# Crystals of space group Imma: density and mean nearest-neighbour distance

I calculated the density and mean nearest-neighbour distance of 13 crystals of space group Imma with SevenNet-l3i5 in SevenNet, and the results are in the table below. Unlike the other columns, the mean atomic mass was not calculated but taken from the formula.

```json
[
  {"crystal": "LaIn2", "density (g/cm³)": 7.157, "mean nearest-neighbour distance (Å)": 3.1111, "mean atomic mass (u)": 123},
  {"crystal": "ZrHf3N2", "density (g/cm³)": 11.499, "mean nearest-neighbour distance (Å)": 2.2411, "mean atomic mass (u)": 109},
  {"crystal": "SrAg2", "density (g/cm³)": 6.314, "mean nearest-neighbour distance (Å)": 3.0192, "mean atomic mass (u)": 101},
  {"crystal": "WMoN", "density (g/cm³)": 13.298, "mean nearest-neighbour distance (Å)": 2.0890, "mean atomic mass (u)": 98},
  {"crystal": "CoRh", "density (g/cm³)": 10.754, "mean nearest-neighbour distance (Å)": 2.5769, "mean atomic mass (u)": 81},
  {"crystal": "LuVO3", "density (g/cm³)": 7.865, "mean nearest-neighbour distance (Å)": 2.0535, "mean atomic mass (u)": 55},
  {"crystal": "Si2Ge", "density (g/cm³)": 3.319, "mean nearest-neighbour distance (Å)": 2.3922, "mean atomic mass (u)": 43},
  {"crystal": "LaAlO3", "density (g/cm³)": 6.373, "mean nearest-neighbour distance (Å)": 2.0300, "mean atomic mass (u)": 43},
  {"crystal": "Ca3SiO", "density (g/cm³)": 2.586, "mean nearest-neighbour distance (Å)": 2.5127, "mean atomic mass (u)": 33},
  {"crystal": "YAlO3", "density (g/cm³)": 5.208, "mean nearest-neighbour distance (Å)": 1.9780, "mean atomic mass (u)": 33},
  {"crystal": "TiVC2", "density (g/cm³)": 5.325, "mean nearest-neighbour distance (Å)": 2.1120, "mean atomic mass (u)": 31},
  {"crystal": "MgV2O4", "density (g/cm³)": 4.037, "mean nearest-neighbour distance (Å)": 1.9856, "mean atomic mass (u)": 27},
  {"crystal": "ScAlO3", "density (g/cm³)": 4.075, "mean nearest-neighbour distance (Å)": 1.9309, "mean atomic mass (u)": 24}
]
```

On the whole, the mean atomic mass tends to be higher where the mean nearest-neighbour distance is larger. Compare Ca3SiO and WMoN: the mean nearest-neighbour distance is larger for Ca3SiO (2.5127 Å, against 2.0890 Å), but the mean atomic mass is lower (33 u, against 98 u). Of CoRh and ZrHf3N2, CoRh has the larger mean nearest-neighbour distance, 2.5769 Å to 2.2411 Å, and still its mean atomic mass (81 u) is lower than that of ZrHf3N2 (109 u). So this pair breaks the tendency too. WMoN and LuVO3 have nearly the same mean nearest-neighbour distance (2.0890 Å and 2.0535 Å), but clearly different mean atomic masses: 98 u against 55 u. Of all the crystals here, LaIn2 has the largest mean nearest-neighbour distance (3.1111 Å), while ScAlO3 has the smallest (1.9309 Å).